# Formation energy, longitudinal speed of sound, bulk modulus and Debye temperature for a set of crystals that contain scandium

Below you will find 9 crystals that contain scandium, together with their formation energy, longitudinal speed of sound, bulk modulus and Debye temperature. These numbers were calculated using Quantum ESPRESSO and PBE.

<table>
<tr><th>crystal</th><th>structure</th><th>formation energy (eV/atom)</th><th>longitudinal speed of sound (km/s)</th><th>bulk modulus (GPa)</th><th>elastic Debye temperature (K)</th></tr>
<tr><td>ScAl3N4</td><td>Pm-3m</td><td>-1.2316</td><td>10.826</td><td>228</td><td>1047.6</td></tr>
<tr><td>Sc2AlN3</td><td>I4/mmm</td><td>-1.5727</td><td>9.955</td><td>203</td><td>915.6</td></tr>
<tr><td>ScN</td><td>NiAs type</td><td>-1.6033</td><td>9.161</td><td>185</td><td>783.1</td></tr>
<tr><td>YSc2N3</td><td>I4/mmm</td><td>-1.7957</td><td>8.625</td><td>178</td><td>748.3</td></tr>
<tr><td>YSc2AlN4</td><td>Cmmm</td><td>-1.5610</td><td>8.685</td><td>191</td><td>744.8</td></tr>
<tr><td>YScN2</td><td>P4/mmm</td><td>-1.7396</td><td>8.320</td><td>174</td><td>711.2</td></tr>
<tr><td>ScN</td><td>P6_3/mmc</td><td>-1.8374</td><td>8.387</td><td>161</td><td>615.0</td></tr>
<tr><td>ScGa3</td><td>Cu3Au type</td><td>-0.4974</td><td>4.473</td><td>72</td><td>312.5</td></tr>
<tr><td>ScZnAlPd</td><td>F-43m</td><td>-0.6619</td><td>4.987</td><td>109</td><td>309.6</td></tr>
</table>

- The bulk modulus ranges from 72 GPa for ScGa3 up to 228 GPa for ScAl3N4.
- There is a tendency here: the higher the longitudinal speed of sound, the higher the bulk modulus. It does not hold for every pair.
- Compare ScN (NiAs type) with YSc2AlN4. Although ScN (NiAs type) has the higher longitudinal speed of sound of the two (9.161 km/s and 8.685 km/s), its bulk modulus of 185 GPa is lower than the 191 GPa of YSc2AlN4.